Results for crystals of four elements: mean nearest-neighbour distance and maximum atomic spin moment

In the table below are the mean nearest-neighbour distance and maximum atomic spin moment of 10 crystals of four elements. These values were not taken from elsewhere but calculated by us with PBEsol in VASP.

```
crystal     structure  mean nearest-neighbour distance (Å)  max. spin moment of an atom (μB)
Ba2CuB6O12        R-3                                 1.52                             0.667
Hf5TiCr2N8     I4/mmm                                 2.14                             2.500
Ti2NbVO8         C222                                 1.94                             1.496
CrAgSnS4         P2/m                                 2.46                             2.772
MnH4Cl2O2        C2/m                                 1.37                             4.456
Ta4Fe2IrOs       R-3m                                 2.68                             1.704
WMoP2O10         P4mm                                 1.64                             0.958
Ba3Fe2SO5      P4/mmm                                 2.28                             3.183
MnGa2PbO6       P-6m2                                 2.02                             3.523
Ti2Mn3NiO8       R-3m                                 1.93                             4.263
```

We see no clear relation between the maximum atomic spin moment and the mean nearest-neighbour distance in this table. The mean nearest-neighbour distance ranges from 1.37 Å for MnH4Cl2O2 up to 2.68 Å for Ta4Fe2IrOs.